# Volume per atom, density and formation energy, crystals that contain iridium

For 12 crystals that contain iridium, volume per atom, density and formation energy as calculated with r2SCAN using the unnamed plane-wave code. Mean atomic mass comes from the formula alone.

```
crystal             mean atomic mass (u)  volume per atom (Å³)  density (g/cm³)  formation energy (eV/atom)
VIrO4 (Cmmm)                        51.2                 10.24             8.30                     -1.7593
Co3IrSi4 (R3)                       60.2                 11.30             8.84                     -0.4975
Al4CoIr2 (R-3m)                     78.8                 14.26             9.17                     -0.7880
Ni3IrSi2Ge2 (I4mm)                  71.2                 12.79             9.25                     -0.2991
Al2RhIr (P3m1)                      87.3                 14.43            10.04                     -0.3723
IrGe (C2/m)                        132.4                 16.03            13.72                     -0.2089
Ir3Si2 (P-3m1)                     126.6                 14.10            14.90                     -0.6767
CuIr (Pmmn)                        127.9                 13.19            16.10                      0.1072
Ta4Fe2IrOs (R-3m)                  152.2                 15.43            16.38                     -0.2738
PdIr3 (Cu3Au type)                 170.8                 14.35            19.76                      0.2039
Ir2W (cubic Laves)                 189.4                 15.34            20.50                      0.3351
IrW (Pmma)                         188.0                 14.87            20.99                     -0.2982
```

Mean atomic mass and volume per atom tend to rise together in this table. IrW and IrGe go against this. IrW has the higher mean atomic mass (188.0 u against 132.4 u) but a smaller volume per atom (14.87 Å³ against 16.03 Å³).

Mean volume per atom: 12.73 Å³ for the 3 crystals that contain silicon, 14.24 Å³ for the rest. IrGe tops the table in volume per atom with 16.03 Å³, and VIrO4 comes last with 10.24 Å³.